Using GPAW 26.7.0 with SCAN, we calculated the electron affinity, ionisation energy and minimum direct gap of 7 films that contain gallium. The results are tabulated here. All structures had previously been relaxed at the r2SCAN level.

| crystal | crystal structure | film | electron affinity (eV) | ionisation energy (eV) | minimum direct gap (eV) |
|---|---|---|---|---|---|
| GaAs(10-10) | wurtzite | 13.7 Å | 3.96 | 5.06 | 1.101 |
| AlGaInAs3(010) | Imm2 | 10.3 Å | 4.18 | 5.17 | 1.292 |
| Al2GaAs3(010) | Imm2 | 12.2 Å | 4.09 | 5.39 | 1.932 |
| Al2GaAsP2(11-20) | P3m1 | 3.9 Å | 3.68 | 6.06 | 2.533 |
| GaSb(110) | zinc blende | 11.0 Å | 4.14 | 4.64 | 0.774 |
| Ga3As2P(010) | Imm2 | 11.8 Å | 4.01 | 5.22 | 1.619 |
| AlGaBAs3(11-20) | P3m1 | 9.6 Å | 4.36 | 5.22 | 1.093 |

In general, minimum direct gap and ionisation energy rise together in this set. This does not hold for AlGaInAs3(010) and AlGaBAs3(11-20): AlGaInAs3(010) has the larger minimum direct gap (1.292 eV against 1.093 eV), but its ionisation energy is lower (5.17 eV against 5.22 eV). With 2.533 eV, the minimum direct gap of Al2GaAsP2(11-20) is the largest in the set. At the other end, GaSb(110) has 0.774 eV. On average, minimum direct gap is 1.712 eV for the 4 crystals that contain aluminium and 1.165 eV for the rest.